For 8 point defects in crystals that contain silicon, we calculated the distance to the site's neighbours and maximum gap near the Fermi level with PBEsol as implemented in VASP.

```
crystal    crystal structure                                         defect  mean distance to neighbours (Å)  max. gap near the Fermi level (eV)
OsSi                      R3  25% Ir, +1% biaxial strain in the (111) plane                             2.42                                0.42
Mg2SiSnO6                 R3                     Al-doped, cell of 40 atoms                             1.98                                3.11
ZrSiO4                 F-43m                     Ga-doped, cell of 24 atoms                             1.82                                4.87
Si5Sn                   Imm2                     Sb-doped, cell of 30 atoms                             2.61                                0.22
Si5SnC6                   R3                      P-doped, cell of 48 atoms                             2.21                                2.09
SiO2                      P1                                        6.25% N                             1.69                                4.11
Ge2SiN4                   Cc                     Ga-doped, cell of 28 atoms                             1.89                                2.51
HfSi4GeN8              F-43m                                        6.25% O                             1.97                                2.98
```

The largest maximum gap near the Fermi level in the table belongs to Ga-doped ZrSiO4, at 4.87 eV, and the smallest maximum gap near the Fermi level to Sb-doped Si5Sn, at 0.22 eV. The distance to the site's neighbours mostly decreases as the maximum gap near the Fermi level increases, so a larger maximum gap near the Fermi level usually means a smaller distance to the site's neighbours. A departure from this pattern appears for Al-doped Mg2SiSnO6 and Ga-doped Ge2SiN4. The maximum gap near the Fermi level is larger for Al-doped Mg2SiSnO6 (3.11 eV) than for Ga-doped Ge2SiN4 (2.51 eV), yet the distance to the site's neighbours is larger for Al-doped Mg2SiSnO6 (1.98 Å) than for Ga-doped Ge2SiN4 (1.89 Å).